# Electronic permittivity, elastic constant C33, Debye temperature and effective electron mass across crystals that contain indium

Below are electronic permittivity, elastic constant C33, Debye temperature and effective electron mass of 10 crystals that contain indium, calculated with PBEsol using VASP.

| crystal | structure | electronic relative permittivity | C33 (GPa) | elastic Debye temperature (K) | electron mass (mₑ) |
|---|---|---|---|---|---|
| ScAl2InN4 | I-4 | 6.01 | 202.6 | 570 | 0.31 |
| InPO4 | P3_121 | 2.98 | 63.0 | 216 | 0.49 |
| Ga3InCd2O8 | R-3m | 4.79 | 301.6 | 416 | 0.18 |
| YScAlInO6 | R3 | 4.49 | 216.1 | 568 | 0.44 |
| Y2ScInN4 | R-3m | 9.88 | 340.1 | 585 | 0.39 |
| CsInSe2 | I4/mcm | 5.61 | 73.2 | 154 | 0.22 |
| Sc4InN5 | I4/m | 10.07 | 377.4 | 757 | 0.55 |
| GaInO3 | R3c | 4.78 | 234.6 | 490 | 0.18 |
| Zn2InPN4 | I-4 | 5.98 | 254.8 | 551 | 0.24 |
| In2TeS4 | I4/m | 8.28 | 84.9 | 202 | 0.28 |

Crystals with a higher Debye temperature mostly have a higher elastic constant C33 too. One exception is ScAl2InN4. Its Debye temperature is higher than that of Ga3InCd2O8 (570 K vs 416 K), but its elastic constant C33 is lower (202.6 GPa vs 301.6 GPa).